# Table of Fermi velocity, formation energy and lattice parameter a for crystals with the antifluorite structure that contain silicon

I calculated the Fermi velocity, formation energy and lattice parameter a of 6 crystals with the antifluorite structure that contain silicon with PBEsol, using the unnamed code, and the values are collected in the table below.

\begin{tabular}{lrrr}
\hline
crystal & mean Fermi velocity (×10⁵ m/s) & formation energy (eV/atom) & a (Å) \\
\hline
Si2Sn & 10.89 & 0.69 & 6.471 \\
Cd2Si & 9.39 & 0.20 & 6.362 \\
Zn2Si & 10.06 & 0.11 & 5.815 \\
Ni2Si & 4.39 & -0.43 & 5.253 \\
Pd2Si & 5.60 & -0.66 & 5.655 \\
Pt2Si & 5.06 & -0.74 & 5.678 \\
\hline
\end{tabular}

Si2Sn comes out on top in formation energy at 0.69 eV/atom, while Pt2Si sits at the bottom with -0.74 eV/atom. As far as I can see, Fermi velocity and formation energy tend to rise together here. An exception I noticed is Zn2Si: its Fermi velocity of 10.06 ×10⁵ m/s is above the 9.39 ×10⁵ m/s of Cd2Si, but its formation energy, 0.11 eV/atom, is lower than the 0.20 eV/atom I get for Cd2Si. Going down the group, the formation energy falls at every step: Ni2Si -0.43 eV/atom, Pd2Si -0.66 eV/atom, Pt2Si -0.74 eV/atom.